Computed density of states near the Fermi level and Fermi velocity for crystals of three elements

For 10 crystals of three elements I have computed the density of states near the Fermi level and Fermi velocity with AM05, using SIESTA. The results are collected in the table below. I did not relax the structures with the method used for the properties but beforehand, with r2SCAN.

```
crystal  structure  DOS within 0.2 eV of the Fermi level (states/eV per atom)  mean Fermi velocity (×10⁵ m/s)
CoPdO2        R-3m                                                      0.256                           3.470
SrLiO2      P4/mmm                                                      0.847                           2.403
AuPd2Sn    Heusler                                                      0.404                           9.082
ZnPdO2        R-3m                                                      0.675                           3.751
VGaS2         R-3m                                                      0.507                           4.311
NbVB          P3m1                                                      0.784                           3.208
AgPd2Sn    Heusler                                                      0.388                           9.277
CuPdO2        R-3m                                                      0.775                           3.079
NiPd2Sn    Heusler                                                      0.607                           5.696
SrCuO2      P4/mmm                                                      0.187                           6.478
```

By and large, Fermi velocity and density of states near the Fermi level run against each other in this table. Consider NiPd2Sn and CoPdO2. The Fermi velocity is 5.696 ×10⁵ m/s for NiPd2Sn and 3.470 ×10⁵ m/s for CoPdO2, so NiPd2Sn has the higher Fermi velocity. Its density of states near the Fermi level, however, is higher: 0.607 states/eV per atom, as against 0.256 states/eV per atom.

I find another exception in AgPd2Sn and SrCuO2. With a Fermi velocity of 9.277 ×10⁵ m/s, AgPd2Sn exceeds SrCuO2 (6.478 ×10⁵ m/s), but the density of states near the Fermi level of AgPd2Sn, 0.388 states/eV per atom, is higher than the 0.187 states/eV per atom found for SrCuO2. No crystal in the table exceeds SrLiO2 in density of states near the Fermi level (0.847 states/eV per atom), and none falls below SrCuO2 (0.187 states/eV per atom).